The table lists the c-axis Drude plasma energy, volume per atom, basal-plane product of resistivity and mean free path and density of 18 crystals of four elements. All values were calculated with PBE in VASP.

| crystal | structure | c-axis Drude plasma energy (eV) | volume per atom (Å³) | basal-plane product of resistivity and mean free path (×10⁻¹⁶ Ω m²) | density (g/cm³) |
|---|---|---|---|---|---|
| Ti2NbCN2 | P3m1 | 6.00 | 10.194 | 8.50 | 6.21 |
| Nb2VCN2 | P-3m1 | 6.28 | 10.322 | 6.67 | 7.42 |
| TiNbCN | P4/mmm | 7.40 | 10.471 | 7.22 | 6.61 |
| NbCr2WN2 | P4mm | 2.22 | 10.989 | 9.53 | 10.29 |
| HfTaNbN3 | I4mm | 3.80 | 11.149 | 4.98 | 12.27 |
| FeCoSiGe | P4mm | 3.80 | 11.540 | 13.09 | 7.75 |
| Hf2TiC2N | I4mm | 4.96 | 11.576 | 13.17 | 10.59 |
| Hf2NbC2N | I4mm | 3.90 | 11.836 | 9.07 | 11.41 |
| Zr2NbCN2 | I4mm | 3.67 | 11.958 | 7.08 | 7.30 |
| HfVMoC2 | R3m | 3.58 | 12.155 | 16.77 | 9.55 |
| LaRh2B2C | I4/mmm | 3.59 | 13.078 | 12.53 | 8.01 |
| Al3NiIrRu | P4mm | 3.93 | 13.147 | 12.76 | 9.11 |
| LuNi2P2C | I4/mmm | 3.98 | 13.265 | 11.48 | 7.64 |
| Al3NiPtRu | P4mm | 3.52 | 13.453 | 10.19 | 8.96 |
| TaWSi2Ge2 | P4mm | 2.28 | 15.053 | 16.63 | 10.41 |
| TiPtRuSi2 | I-4m2 | 5.13 | 15.347 | 15.60 | 8.66 |
| InBSbN | R3m | 1.62 | 17.809 | 40.93 | 6.09 |
| GaInSbN | R3m | 1.92 | 22.486 | 30.37 | 5.91 |

In most cases, a larger volume per atom goes with a larger basal-plane product of resistivity and mean free path. The tendency fails for Al3NiPtRu and Hf2TiC2N. Of the two, Al3NiPtRu has the larger volume per atom, with 13.453 Å³ against 11.576 Å³. But the basal-plane product of resistivity and mean free path of Al3NiPtRu is smaller: 10.19 ×10⁻¹⁶ Ω m² against 13.17 ×10⁻¹⁶ Ω m². The basal-plane product of resistivity and mean free path of InBSbN is 40.93 ×10⁻¹⁶ Ω m², the largest in the table. The basal-plane product of resistivity and mean free path of HfTaNbN3 is 4.98 ×10⁻¹⁶ Ω m², the smallest.

As is usual for PBE, the volumes are likely slightly too large and the densities slightly too low.